On the mean nearest-neighbour distance and effective electron mass of crystals that contain lanthanum

Calculations with PBE in SIESTA were made for 11 crystals that contain lanthanum, and the mean nearest-neighbour distance and effective electron mass obtained from them are listed below.

```
crystal       structure  mean nearest-neighbour distance (Å)  electron mass (mₑ)
La2LuYO6             Pm                                 2.31                1.18
La2YAlO6           P3m1                                 2.24                0.60
KLaZr2O6         P4/mmm                                 2.24                0.58
Ba2LaSbO6           R-3                                 2.24                0.57
La2ScInO6         Fm-3m                                 2.21                0.98
LaScO3             P3m1                                 2.20                1.04
LaNbO4            P-4m2                                 2.17                0.68
La2YAlO6         P4/mmm                                 2.13                0.71
LaLu5ScAlO12         Cm                                 2.06                0.43
LaMg2TaO6          C2/m                                 2.03                0.56
LaLuAl2O6           R32                                 2.00                1.68
```

Of all the crystals listed, La2LuYO6 had the largest mean nearest-neighbour distance and LaLuAl2O6 the smallest. Across these crystals, the mean nearest-neighbour distance did not follow the effective electron mass in any recognisable way.